## Ionisation energy, band gap and surface energy for a set of films with (11-20) faces that contain arsenic

Values of ionisation energy, band gap and surface energy were computed with PBEsol in VASP for 12 films with (11-20) faces that contain arsenic. They are listed below.

| crystal | crystal structure | film | ionisation energy (eV) | band gap (eV) | surface energy (J/m²) |
|---|---|---|---|---|---|
| GaInSbAs(11-20) | P3m1 | 6.5 Å | 5.1 | 0.7 | 0.502 |
| In2SbAs(11-20) | R3m | 11.1 Å | 4.7 | 0.4 | 0.451 |
| Ga2AsN(11-20) | P3m1 | 9.0 Å | 4.7 | 0.2 | 0.096 |
| Al3AsPN(11-20) | P3m1 | 7.3 Å | 5.3 | 1.2 | 0.418 |
| Ga2InAs3(11-20) | P3m1 | 6.2 Å | 5.0 | 0.3 | 0.635 |
| Al3GaBiAs3(11-20) | R3m | 4.1 Å | 5.3 | 1.5 | 0.505 |
| Al4AsP3(11-20) | R3m | 9.8 Å | 5.6 | 0.8 | 0.930 |
| Al3Sb2As(11-20) | P3m1 | 8.5 Å | 5.0 | 0.7 | 0.613 |
| AlInAsP(11-20) | R3m | 10.2 Å | 5.2 | 0.9 | 0.686 |
| GaTlAsP(11-20) | P3m1 | 4.1 Å | 5.4 | 1.6 | 0.339 |
| CaAgAs(11-20) | P6_3/mmc | 4.4 Å | 4.1 | 0.5 | 0.895 |
| In5Sb3As2(11-20) | R3m | 6.7 Å | 4.7 | 0.2 | 0.472 |

For the 4 crystals that contain phosphorus, the mean band gap is 1.1 eV. The rest have a mean of 0.6 eV. There is a tendency for the band gap to be larger in crystals whose ionisation energy is higher.

This does not hold for Al4AsP3(11-20) and Al3GaBiAs3(11-20): Al4AsP3(11-20) has the higher ionisation energy of the two, 5.6 eV compared with 5.3 eV, while its band gap of 0.8 eV is smaller than the 1.5 eV of Al3GaBiAs3(11-20). The same kind of exception occurs for Ga2AsN(11-20) and CaAgAs(11-20). Although Ga2AsN(11-20) has the higher ionisation energy of the two (4.7 eV against 4.1 eV), its band gap is smaller: 0.2 eV against 0.5 eV.